We calculated the gap between filled and empty levels and change in volume per atom of 9 point defects in crystals that contain gallium with HSE06. The calculations were run in the unnamed code, and the results are collected in the table below.

```
crystal,crystal structure,defect,gap between filled and empty levels (eV),change in volume (%)
Ga4GeO8,C2/m,6.25% S,3.14,5.1
AgGaS2,I-42d,10% In,2.14,1.3
GaCuTe2,I-42d,"Al-doped, cell of 40 atoms",1.45,0.0
Ga2Te3,I4_1md,"P-doped, cell of 30 atoms",0.72,-0.7
GaHgSbTe,R3m,6.25% Se,0.31,-1.0
GaAgTe2,I-42d,6.25% As,0.00,-1.7
GaCuSe2,I-42d,25% Cd,0.00,6.7
GaCuHg2S4,I-4,10% Ag,0.00,-0.6
GaN,wurtzite,12.5% Au,0.00,3.5
```

Knowing the change in volume per atom of a crystal here tells one little about its gap between filled and empty levels.